We calculated the minimum direct gap, electron affinity and ionisation energy of 8 films that contain aluminium. The calculations used vdW-DF-cx and were run in SIESTA. The structures used here were relaxed with r2SCAN before these calculations were made.

```
crystal             crystal structure    film  minimum direct gap (eV)  electron affinity (eV)  ionisation energy (eV)
Sc4AlGaN6(010)                   C2/m   9.2 Å                      1.2                     2.1                   3.222
ScAl3N4(11-20)                   P3m1   8.0 Å                      2.5                     2.3                   4.861
AlN(10-10)                   wurtzite  13.5 Å                      2.9                     2.9                   5.682
Sc4AlN5(010)                     Immm   8.9 Å                      0.3                     3.2                   3.586
Al4SbAs2P(11-20)                 P3m1   8.2 Å                      1.4                     3.7                   5.095
Al3InN4(010)                       Cm   8.0 Å                      1.6                     3.8                   5.380
Al2GaIn2As5(11-20)                R3m   8.3 Å                      1.4                     3.8                   5.079
Al5AsP4(100)                     Imm2   7.8 Å                      1.4                     4.1                   5.532
```

The ionisation energy ranges from 3.222 eV for Sc4AlGaN6(010) to 5.682 eV for AlN(10-10). Crystals with a higher ionisation energy mostly have a larger minimum direct gap as well. Compare Al5AsP4(100) with ScAl3N4(11-20). The ionisation energy is 5.532 eV for Al5AsP4(100) and 4.861 eV for ScAl3N4(11-20). The minimum direct gap is 1.4 eV for Al5AsP4(100) and 2.5 eV for ScAl3N4(11-20), so it is smaller for the crystal with the higher ionisation energy. The mean ionisation energy is 3.890 eV for the 3 crystals that contain scandium, and 5.354 eV for the others.